Table of basal-plane thermal expansion coefficient at 300 K, volume per atom and bulk modulus for crystals of space group P3m1

For 9 crystals of space group P3m1 I computed the basal-plane thermal expansion coefficient at 300 K, volume per atom and bulk modulus with PBEsol. The calculations were carried out in VASP, and the table summarizes the results.

```
crystal,basal-plane thermal expansion coefficient at 300 K (×10⁻⁶/K),volume per atom (Å³),bulk modulus (GPa)
HgCdTe2,4,34.48,41
MgZnBeTe3,8,27.65,47
Al2GaSb3,4,29.08,53
Ga2SbAs,6,25.62,58
Al3Sb2P,4,26.18,61
Si3Sn,2,23.27,74
Al2InAsP2,3,22.82,74
Ga2AsP,5,21.33,76
TiAlCu,22,14.43,115
```

Crystals with a larger volume per atom tend to have a lower bulk modulus, although the trend is not strict. I find a departure from this tendency in Al2GaSb3 and MgZnBeTe3. The volume per atom is 29.08 Å³ for Al2GaSb3 and 27.65 Å³ for MgZnBeTe3, so it is larger for Al2GaSb3, yet the bulk modulus of Al2GaSb3, 53 GPa, is higher than the 47 GPa of MgZnBeTe3. The bulk modulus ranges from 41 GPa for HgCdTe2 to 115 GPa for TiAlCu.